This memo collects calculated elastic constant C11, volume per atom, bulk modulus and Young's modulus for 7 crystals of space group Pn-3m. The calculations were run with PET-OMAD-S in UPET.

```
crystal  C11 (GPa)  volume per atom (Å³)  bulk modulus (GPa)  Young's modulus (GPa)
Na2Se         14.0                  40.4                11.7                  23.52
Mg3Bi2        59.7                  31.0                37.2                  50.19
Cd3Sb2        47.0                  30.0                43.6                  10.34
Au2Se         74.7                  27.7                70.1                  21.03
Hg3As2        58.9                  26.5                53.9                   7.74
Na2O          40.8                  20.8                33.6                  45.76
Cu2O         124.9                  12.6               124.5                  11.63
```

Of the crystals in the table, Cu2O has the highest bulk modulus, at 124.5 GPa, and Na2Se has the lowest, at 11.7 GPa. In most cases, a higher bulk modulus goes together with a higher elastic constant C11. Comparing Cd3Sb2 with Mg3Bi2 shows an exception. The bulk modulus of Cd3Sb2 is higher (43.6 GPa against 37.2 GPa), while its elastic constant C11 is lower (47.0 GPa against 59.7 GPa).